## Band gap, volume per atom and lattice parameter b of crystals of space group P2_1/m that contain germanium

The following table gives the band gap, volume per atom and lattice parameter b for 8 crystals of space group P2_1/m that contain germanium. The values are results of r2SCAN calculations run in GPAW 26.7.0. The column for mean atomic mass requires no calculation, since it is determined by the chemical formula.

```
crystal   band gap (eV)  mean atomic mass (u)  volume per atom (Å³)  b (Å)
Ge3Sn             0.000                    84                  25.7   4.13
SiGe3             0.275                    61                  22.1   3.96
SiGe              0.714                    50                  21.5   3.93
Si3Ge             0.502                    39                  20.8   3.87
Ge3C              0.000                    57                  17.5   3.72
PdPtSiGe          0.000                   101                  15.7   3.60
Pd4SiGe3          0.000                    84                  15.8   3.52
Si2GeN4           4.334                    26                  11.1   2.97
```

Among the entries, Ge3Sn has the largest lattice parameter b, at 4.13 Å, and Si2GeN4 has the smallest lattice parameter b, at 2.97 Å. The lattice parameter b and the volume per atom show a broad tendency to go together. Crystals with a larger lattice parameter b mostly also have a larger volume per atom. A counterexample is provided by PdPtSiGe and Pd4SiGe3. The former has the larger lattice parameter b, 3.60 Å as opposed to 3.52 Å, but the smaller volume per atom, 15.7 Å³ as opposed to 15.8 Å³.